## Table of density, elastic constant C13, volume per atom and elastic constant C12 for crystals that contain chromium

For 10 crystals that contain chromium, the table gives the density, elastic constant C13, volume per atom and elastic constant C12, all calculated in UPET at the PET-OMAD-S level.

| crystal | density (g/cm³) | C13 (GPa) | volume per atom (Å³) | C12 (GPa) |
|---|---|---|---|---|
| Cr2B (I4/mcm) | 6.97 | 183.03 | 9.1 | 140.4 |
| CrIn6O12 (R-3) | 6.80 | 115.90 | 12.0 | 330.7 |
| CrW3O12 (R-3) | 6.56 | -11.92 | 12.6 | 1.4 |
| CrW2O9 (P-3m1) | 6.01 | 177.63 | 13.0 | 141.5 |
| CrWO6 (P4/mbm) | 5.65 | 40.58 | 12.2 | 130.0 |
| CrReO6 (P4mm) | 5.48 | 81.63 | 12.7 | 157.4 |
| CrSi2 (P6_422) | 5.16 | 121.52 | 11.6 | 69.9 |
| CrMoO6 (P4/mmm) | 4.02 | 50.35 | 12.6 | 48.9 |
| CaCrO4 (I4_1/amd) | 3.21 | 45.46 | 13.5 | 23.9 |
| CaCrS4 (I4_1/amd) | 2.59 | 22.95 | 23.6 | 11.4 |

Crystals with a higher elastic constant C13 tend to have a higher elastic constant C12 as well. Cr2B and CrIn6O12 go against the trend. With 183.03 GPa against 115.90 GPa, Cr2B has the higher elastic constant C13, yet its elastic constant C12 of 140.4 GPa is lower than the 330.7 GPa of CrIn6O12. A further case is CrSi2 compared with CrReO6. With 121.52 GPa against 81.63 GPa, the elastic constant C13 of CrSi2 is higher, yet its elastic constant C12 is lower: 69.9 GPa for CrSi2 and 157.4 GPa for CrReO6. Cr2B comes out on top for elastic constant C13 with 183.03 GPa, while CrW3O12 sits at the bottom with -11.92 GPa.